Calculated band gaps for a set of crystals of space group P4mm that contain lead

Listed below are 6 crystals of space group P4mm that contain lead together with their band gaps. These quantities were computed with PBE, and the calculations were run in VASP 6.6.1. The atomic positions and cell shapes were taken from earlier relaxations carried out with PBEsol. The column for mean atomic mass is derived from the composition of each crystal rather than from the calculations.

```
crystal    mean atomic mass (u)  band gap (eV)
CaZr2PbO6                    53            2.9
HfTiPb2O6                    74            2.4
TiSnPb2O6                    68            2.3
TiVCu3Pb3                   114            0.0
Mg2Pb3As3                   112            0.0
ZrNbPb2O6                    69            0.0
```

Crystals with a larger band gap generally have a lower mean atomic mass, although the relation is not strict. HfTiPb2O6 and TiSnPb2O6 do not follow the tendency. The band gap is 2.4 eV for HfTiPb2O6 and 2.3 eV for TiSnPb2O6, so larger for HfTiPb2O6, while the mean atomic mass of HfTiPb2O6 (74 u) is higher than that of TiSnPb2O6 (68 u). With PBE, computed band gaps tend to fall below those obtained by measurement. It should be recognized that such calculations cannot determine whether every crystal listed can actually be prepared. Several are known only from theory.